**Table of distance to the site's neighbours and change in volume per atom for point defects in crystals that contain arsenic**

Listed below are 7 point defects in crystals that contain arsenic with their distance to the site's neighbours and change in volume per atom, as obtained from MACE-MPA-0 calculations in MACE.

```
crystal      crystal structure                      defect  mean distance to neighbours (Å)  change in volume (%)
Ga4B2Sb3As3               P3m1                      25% Sn                           2.8510                   4.1
CdGeAs2                  I-42d  Sn-doped, cell of 32 atoms                           2.7285                   1.2
Al6SbAs5                  P3m1  Ti-doped, cell of 48 atoms                           2.5044                   0.1
GaAs                      Pa-3                    6.25% Ge                           2.5387                   0.0
GaInAsP                   P3m1                    12.5% Hg                           2.5825                  -0.2
Ga5SbAs4                    Cm  Si-doped, cell of 30 atoms                           2.3963                  -0.3
Ga2InAs3                    R3  Ti-doped, cell of 24 atoms                           2.4910                  -1.5
```

The largest distance to the site's neighbours in the table belongs to Ga4B2Sb3As3 with 25% Sn (2.8510 Å), the smallest distance to the site's neighbours to Si-doped Ga5SbAs4 (2.3963 Å). The table shows a tendency for the change in volume per atom to be larger in crystals whose distance to the site's neighbours is larger. Against the trend, GaInAsP with 12.5% Hg, although its distance to the site's neighbours (2.5825 Å) is larger than that of Ti-doped Al6SbAs5 (2.5044 Å), has a change in volume per atom of -0.2 %, which is smaller than the 0.1 % of Ti-doped Al6SbAs5.